For 14 strontium vacancies, the defect formation energy and outward shift of the neighbours were calculated with PBE using VASP 6.6.1, and the results are gathered in the following table.

```
crystal       crystal structure                                               defect  defect formation energy (eV)  mean outward shift of neighbours (Å)
Sr5Si3                   I4/mcm           Sr vacancy (4-fold site), cell of 31 atoms                           0.7                                   0.1
SrTiO3                     Amm2                         Sr vacancy, cell of 29 atoms                           8.4                                   0.1
Sr5Al9                     R-3m          Sr vacancy (18-fold site), cell of 27 atoms                           1.8                                   0.0
SrHfCu2Sb4                 P4mm                         Sr vacancy, cell of 31 atoms                           2.9                                   0.0
SrIrO3                     Cmcm                         Sr vacancy, cell of 29 atoms                           5.1                                   0.1
Sr2SeS                   P4/nmm  Sr vacancy (next to 1 S and 5 Se), cell of 31 atoms                           6.6                                   0.0
Sr2Pd4SbAs2P               P4mm          Sr vacancy (17-fold site), cell of 29 atoms                           3.2                                   0.0
SrNi2As2                 I4/mmm                         Sr vacancy, cell of 24 atoms                           3.0                                   0.0
SrRuO3                     Cmcm                         Sr vacancy, cell of 29 atoms                           5.0                                   0.1
Sr3Ti2NbO9               P4/mmm           Sr vacancy (site 2 of 2), cell of 29 atoms                           3.7                                   0.1
SrN2                     I4/mmm                         Sr vacancy, cell of 23 atoms                           0.8                                   0.1
SrAl4                    I4/mmm                         Sr vacancy, cell of 24 atoms                           2.6                                   0.0
Sr2TiTaO6                P4/mmm                         Sr vacancy, cell of 29 atoms                           2.6                                   0.1
Sr2TiNbO6                  I4/m                         Sr vacancy, cell of 29 atoms                           3.2                                   0.0
```

Of all the crystals listed, the Sr vacancy in SrTiO3 shows the highest defect formation energy (8.4 eV), while the lowest defect formation energy belongs to the Sr vacancy in Sr5Si3 (0.7 eV). The outward shift of the neighbours offers little guidance as to the defect formation energy here, since the two show no clear connection across the table. The 6 crystals that contain oxygen have a mean defect formation energy of 4.7 eV, while the remaining ones have a mean of 2.7 eV.

All defects are treated as neutral, with their energies given for the exchange of atoms with the pure elements.